The following table gathers calculated minimum direct gaps for 7 crystals that contain tin. The calculations were performed in GPAW 26.7.0 at the PBE+D3 level. The calculations start from structures that had been relaxed with r2SCAN+D3(BJ). Unlike the other columns, the mean atomic mass is fixed by the formula alone and was not calculated.

```
crystal,structure,mean atomic mass (u),minimum direct gap (eV)
MgSn5O6,Cm,59.5,1.3
CdSnO2,P4mm,65.8,1.0
ZnSn2O3,Cmm2,58.5,1.4
ZnSnO2,P4mm,54.0,1.9
SnS2,P6_3mc,60.9,1.6
SnCl4,P2/c,52.1,2.4
MgSnO2,P4mm,43.8,2.0
```

- The minimum direct gap ranges from 1.0 eV for CdSnO2 to 2.4 eV for SnCl4.
- In most cases, the crystal with the higher mean atomic mass of a given pair is the one with the smaller minimum direct gap.
- Compare SnS2 with MgSn5O6. With 60.9 u against 59.5 u, SnS2 has a higher mean atomic mass, yet its minimum direct gap of 1.6 eV is larger than the 1.3 eV of MgSn5O6.